Mean nearest-neighbour distance and density of states near the Fermi level for a set of crystals of space group P3m1

The following table gathers calculated mean nearest-neighbour distance and density of states near the Fermi level for 9 crystals of space group P3m1. The calculations were performed in Quantum ESPRESSO at the PBE+D3(BJ) level. The mean atomic mass depends only on the formula and is therefore not a calculated quantity.

| crystal | mean atomic mass (u) | mean nearest-neighbour distance (Å) | DOS within 0.2 eV of the Fermi level (states/eV per atom) |
|---|---|---|---|
| BiPTe | 122.5 | 2.83 | 0.062 |
| In2Te3 | 122.5 | 2.81 | 0.362 |
| SiPbAs2 | 96.3 | 2.46 | 0.130 |
| GaSbAs2 | 85.3 | 2.54 | 0.164 |
| Sn2TeSeS2 | 84.7 | 2.70 | 0.240 |
| GaCuSb2S5 | 59.7 | 2.55 | 0.181 |
| Al2B2SbN3 | 29.9 | 1.79 | 0.090 |
| AlB3AsN3 | 22.0 | 1.70 | 0.108 |
| AlB3PN3 | 16.6 | 1.68 | 0.096 |

Taken as a whole, the table shows the mean nearest-neighbour distance increasing with the mean atomic mass, albeit not in every case. Compare SiPbAs2 with Sn2TeSeS2. With 96.3 u against 84.7 u, SiPbAs2 has a higher mean atomic mass, yet its mean nearest-neighbour distance of 2.46 Å is smaller than the 2.70 Å of Sn2TeSeS2. Of the crystals in the table, BiPTe has the largest mean nearest-neighbour distance, at 2.83 Å, and AlB3PN3 the smallest, at 1.68 Å.